Computed density and lattice parameter a of crystals of space group Pmmm that contain iridium

The table below lists the density and lattice parameter a of 10 crystals of space group Pmmm that contain iridium, calculated with SevenNet-l3i5 in SevenNet 0.13.0.

| crystal | density (g/cm³) | a (Å) |
|---|---|---|
| TaCoNiIr | 15.32 | 3.73 |
| InFe3CoIr3 | 13.68 | 2.90 |
| Co2AgIr | 12.63 | 2.71 |
| NbCoNiIr | 12.52 | 3.73 |
| TiCoNiIr | 11.61 | 3.61 |
| Al8Co3Ir5 | 10.91 | 2.95 |
| InFe3Co3Ir | 10.33 | 2.91 |
| TiAlCoIr | 10.02 | 3.20 |
| Al4CuIrRu2 | 8.77 | 3.03 |
| Al7Co4Ir | 5.73 | 4.13 |

The lattice parameter a did not follow the density in any evident way.